# Calculated ionisation energy and minimum direct gap for films with (110) faces

This data set lists the ionisation energy and minimum direct gap of 13 films with (110) faces, all calculated with LDA in VASP.

| crystal | crystal structure | film | ionisation energy (eV) | minimum direct gap (eV) |
|---|---|---|---|---|
| InSb(110) | – | 11 Å, Sb at the surface | 4.704 | 0.59 |
| Sc3AlInN5(110) | I4mm | 8.8 Å | 4.103 | 0.92 |
| InP(110) | zinc blende | 12.4 Å | 5.340 | 1.06 |
| SnS2(110) | I-42d | 9.5 Å | 6.402 | 1.29 |
| Si6AsN5O3(110) | – | 14 Å, As at the surface | 5.680 | 1.52 |
| CaTe(110) | rock salt | 8.9 Å | 4.558 | 1.62 |
| Mg3ZnS4(110) | P4/mmm | 7.6 Å | 5.350 | 1.67 |
| AgGaS2(110) | I-42d | 7.9 Å | 6.144 | 1.71 |
| GaN(110) | zinc blende | 9.5 Å | 6.059 | 1.72 |
| CdF2(110) | fluorite | 11.2 Å | 7.636 | 3.12 |
| MgO(110) | zinc blende | 11.2 Å | 5.816 | 3.17 |
| SrF2(110) | fluorite | 8.0 Å | 6.884 | 5.76 |
| Cs2NaScF6(110) | Fm-3m | 9.1 Å | 8.047 | 6.01 |

As a general tendency, the minimum direct gap is larger where the ionisation energy is higher. Not every pair follows the trend. SnS2(110), whose ionisation energy is higher than that of Mg3ZnS4(110) (6.402 eV versus 5.350 eV), has a minimum direct gap of 1.29 eV, which is smaller than the 1.67 eV found for Mg3ZnS4(110).